Calculations with PBEsol, performed in Quantum ESPRESSO, provide the formation energy and band gap of the 10 crystals that contain yttrium gathered in the following table. Note that the mean atomic mass is determined by the composition, not by the calculations.

```
crystal    structure  mean atomic mass (u)  formation energy (eV/atom)  band gap (eV)
YMg2PC          P4mm                 36.10                     −0.4684           0.00
YMgAl          P-62m                 46.73                     −0.1811           0.00
Y2Al5InN8       R-3m                 33.72                     −1.1093           0.77
Ca3Y3Sn2        Pmmm                 78.05                     −0.4205           0.00
YAl2GaO6          Cm                 30.86                     −2.8306           3.19
YScB4           Immm                 29.52                     −0.7218           0.00
YScTi2O7          C2                 31.05                     −3.3976           3.77
Y3Sn6N11        P4bm                 56.65                     −0.2199           0.89
YVCu2Si4        P4mm                 47.41                     −0.4023           0.00
Na3YIn2S6       C2/m                 48.32                     −1.2245           2.04
```

Crystals with a larger band gap tend to have a lower formation energy. Not every pair follows this pattern. Although Y3Sn6N11 has a larger band gap than YScB4, 0.89 eV versus 0.00 eV, its formation energy of −0.2199 eV/atom is higher than that of YScB4, which is −0.7218 eV/atom.